For each of 8 crystals that contain nickel the table gives minimum optical phonon frequency and elastic constant C11 from MACE-MPA-0 calculations run in MACE 0.3.16.

```
crystal	structure	min. optical phonon at Γ (cm⁻¹)	C11 (GPa)
Ni4SiGe3	R3	104	181
ErNi4Ag	F-43m	117	217
NiIr4Si10	I4/m	83	219
FeNiC2O6	R-3	166	231
Fe3Co2Ni	P4/mmm	135	242
Al5NiPt2Ru2	P4mm	54	250
MnCo4Ni3	P-4m2	139	260
Co2Ni3Si10	I4/mmm	88	283
```

The table shows no clear relation between minimum optical phonon frequency and elastic constant C11. Averaged over the 3 crystals that contain silicon, the minimum optical phonon frequency is 92 cm⁻¹, against 122 cm⁻¹ for the rest.